## Calculated values of mean nearest-neighbour distance and surface energy for films with (001) faces

Using UPET 0.3.1 with PET-OMat-S, I obtained the mean nearest-neighbour distance and surface energy of 17 films with (001) faces, listed in the table below.

```
crystal,crystal structure,film,mean nearest-neighbour distance (Å),surface energy (J/m²)
WMo2(001),Fmmm,6.7 Å,2.68,2.8
W2MoSi6(001),Immm,4.8 Å,2.56,2.6
FeCo(001),P2/c,8.0 Å,2.36,2.5
CoNi4(001),C2/m,5.2 Å,2.40,2.4
Mg2MnB6(001),C2/m,12.4 Å,1.92,1.8
Ti2CrSi6(001),C222,19.3 Å,2.49,1.6
SiGeO4(001),P2_1,21.1 Å,1.66,1.4
Cu3Au2(001),C2/m,16.7 Å,2.60,1.1
Ga2Co(001),P4/mmm,11.4 Å,2.49,1.0
IrSn4(001),Ccce,6.3 Å,2.65,0.8
SiP2(001),Pa-3,8.5 Å,2.22,0.5
PdSbTe(001),P2_13,13.3 Å,2.70,0.4
CaMoO4(001),I4_1/a,5.8 Å,1.87,0.4
ZnSb(001),Pbca,4.0 Å,2.59,0.3
Li2MnCoAs2(001),P-4m2,12.4 Å,2.50,0.3
Li2CO3(001),C2/c,5.8 Å,1.49,0.2
KBr(001),rock salt,13.4 Å,3.33,0.1
```

I obtain the largest mean nearest-neighbour distance for KBr(001), with 3.33 Å, and the smallest for Li2CO3(001), with 1.49 Å. Within this set, the surface energy and the mean nearest-neighbour distance vary without any evident connection.